Crystals of three elements and their calculated density, elastic constant C11 and bulk modulus

The following values are calculated, not measured: density, elastic constant C11 and bulk modulus for 17 crystals of three elements, obtained with MACE-MPA-0+D3(BJ) in MACE 0.3.16.

| crystal | density (g/cm³) | C11 (GPa) | bulk modulus (GPa) |
|---|---|---|---|
| CSO (R3m) | 1.43 | 11.21 | 7.9 |
| Li2ReCl6 (R-3) | 3.45 | 49.59 | 16.4 |
| Li2PdH4 (I4/mmm) | 3.29 | 102.16 | 34.2 |
| Bi3SbSe6 (R-3m) | 7.31 | 71.61 | 36.7 |
| Sn5Se2S8 (P3m1) | 4.86 | 127.93 | 38.0 |
| MnCdSe2 (R3m) | 5.01 | 66.77 | 44.1 |
| MoTeSe (P-6m2) | 7.52 | 133.95 | 48.3 |
| MgZnSe2 (P3m1) | 4.20 | 83.38 | 54.6 |
| ZnWO4 (F-43m) | 3.21 | 66.42 | 60.7 |
| MoSeS (P-3m1) | 6.02 | 243.13 | 69.2 |
| GaBP2 (P3m1) | 3.90 | 140.37 | 107.4 |
| BaSnO3 (cubic perovskite) | 7.03 | 264.33 | 140.5 |
| Ba2Ta2O7 (Fd-3m) | 7.46 | 220.51 | 144.3 |
| SrSnO3 (cubic perovskite) | 6.20 | 292.80 | 147.7 |
| ScIn3O6 (R3) | 6.35 | 274.29 | 162.9 |
| Ga5BN6 (R3) | 6.00 | 349.65 | 176.4 |
| Si4SnC5 (R3m) | 4.24 | 389.19 | 200.9 |

The elastic constant C11 and the bulk modulus broadly rise together. Crystals with a higher elastic constant C11 mostly also have a higher bulk modulus. An exception is Li2PdH4: its elastic constant C11 (102.16 GPa) is higher than that of ZnWO4 (66.42 GPa), yet its bulk modulus (34.2 GPa) is lower than that of ZnWO4 (60.7 GPa). The 4 crystals that contain tin have a mean elastic constant C11 of 268.56 GPa, against 139.46 GPa for the others. Of the crystals listed, Si4SnC5 has the highest elastic constant C11, at 389.19 GPa, while CSO has the lowest, at 11.21 GPa.